**Results for crystals that contain bismuth: volume per atom, formation energy and density**

Below you find the volume per atom, formation energy and density for 11 crystals that contain bismuth. The numbers are calculated values. We used SevenNet-l3i5 in SevenNet. Unlike the other columns, the mean atomic mass depends only on the formula.

| crystal | structure | volume per atom (Å³) | formation energy (eV/atom) | mean atomic mass (u) | density (g/cm³) |
|---|---|---|---|---|---|
| YBi3Se2O4 | Amm2 | 18.90 | -1.50 | 94 | 8.241 |
| GeBi2Te4 | I-4m2 | 34.16 | -0.09 | 143 | 6.952 |
| AlBiO3 | R3 | 12.55 | -1.92 | 57 | 7.516 |
| BaBiO3 | cubic perovskite | 17.34 | -1.81 | 79 | 7.552 |
| LiPb2BiO6 | P4/mmm | 15.39 | -0.82 | 73 | 7.837 |
| Sr2RuBiO6 | C2/m | 14.75 | -1.81 | 58 | 6.545 |
| NdPdBi | half-Heusler | 26.98 | -0.95 | 153 | 9.429 |
| Sr2BiSbO6 | C2/m | 15.29 | -2.05 | 60 | 6.539 |
| NaNb2BiO6 | Fm-3m | 13.34 | -2.00 | 51 | 6.397 |
| KNb2BiO6 | P4/mmm | 13.58 | -2.03 | 53 | 6.480 |
| Rb2Pb3Bi | R-3m | 38.19 | -0.23 | 167 | 7.257 |

Crystals with a higher mean atomic mass tend to have a larger volume per atom as well. AlBiO3 and NaNb2BiO6 break the pattern. AlBiO3 has the higher mean atomic mass, at 57 u against 51 u. Its volume per atom, 12.55 Å³, is smaller than the 13.34 Å³ of NaNb2BiO6. A calculated crystal is not always a real one. Calculations of this kind do not show whether all of these can be made, and some exist only on paper.